Listed below are 7 crystals of space group P-43m together with their formation energy, effective electron mass and density. All values were calculated with HSE06 using the unnamed plane-wave code.

| crystal | formation energy (eV/atom) | electron mass (mₑ) | density (g/cm³) |
|---|---|---|---|
| Hg3PbTe4 | -0.233 | 0.197 | 7.1 |
| Hg3PbSe4 | -0.306 | 0.340 | 7.3 |
| Hg3PbS4 | -0.252 | 0.423 | 6.9 |
| Li3VTe4 | -0.734 | 1.926 | 3.4 |
| Na3VTe4 | -0.663 | 2.802 | 2.4 |
| HgPb3S4 | -0.300 | 0.260 | 5.9 |
| MgBe7C4 | -0.069 | 0.281 | 2.5 |

Formation energy and effective electron mass tend to run in opposite directions: where the formation energy is higher, the effective electron mass is mostly smaller. This does not hold for every pair. Hg3PbS4 has a higher formation energy than Hg3PbSe4 (-0.252 eV/atom against -0.306 eV/atom), but a larger effective electron mass (0.423 mₑ against 0.340 mₑ). A steady fall in effective electron mass is seen down the group: Hg3PbS4 0.423 mₑ, Hg3PbSe4 0.340 mₑ, Hg3PbTe4 0.197 mₑ. The mean effective electron mass is 0.305 mₑ for the 4 crystals that contain lead and 1.670 mₑ for all others. For Na3VTe4, an effective electron mass of 2.802 mₑ is calculated, which is the largest in the table. The smallest effective electron mass is that of Hg3PbTe4, 0.197 mₑ.